**On the net spin moments per atom of crystals of two elements**

The table below lists the net spin moments per atom of 12 crystals of two elements, which I calculated with r2SCAN-L in VASP 6.6.1. These values rest on structures that had already been relaxed, using PBEsol rather than the present method. The mean atomic mass in the table is not a result of the calculations. It follows directly from the formula.

```
crystal   structure  net moment per atom (μB)  mean atomic mass (u)
Fe2Ir7        P-31m                      0.56                161.91
CrPt3    Cu3Au type                      0.70                159.31
CrPd3    Cu3Au type                      0.74                 92.81
CoPd3      P6_3/mmc                      0.77                 94.55
CoNi5          C2/m                      0.83                 58.73
CoAg           R-3m                      0.87                 83.40
CoNi2         P-3m1                      1.01                 58.77
CoPd           Pmma                      1.14                 82.68
Co3Ni2        P-3m1                      1.25                 58.84
Co5Pd3         Amm2                      1.28                 76.74
MnFe      CsCl type                      1.53                 55.39
FeCo      CsCl type                      2.27                 57.39
```

On the whole, crystals with a larger net spin moment per atom have a lower mean atomic mass, though the rule is not strict. I would point to CoPd and CoNi5 as a case that goes against this. Although CoPd has the larger net spin moment per atom (1.14 μB, compared with 0.83 μB), its mean atomic mass (82.68 u) is higher than that of CoNi5 (58.73 u). If we sort the table by net spin moment per atom, Fe2Ir7 comes at one end with 0.56 μB and FeCo at the other with 2.27 μB. Of the crystals in the table, 3 contain iron. Their mean net spin moment per atom is 1.45 μB, against 0.95 μB for the remaining ones.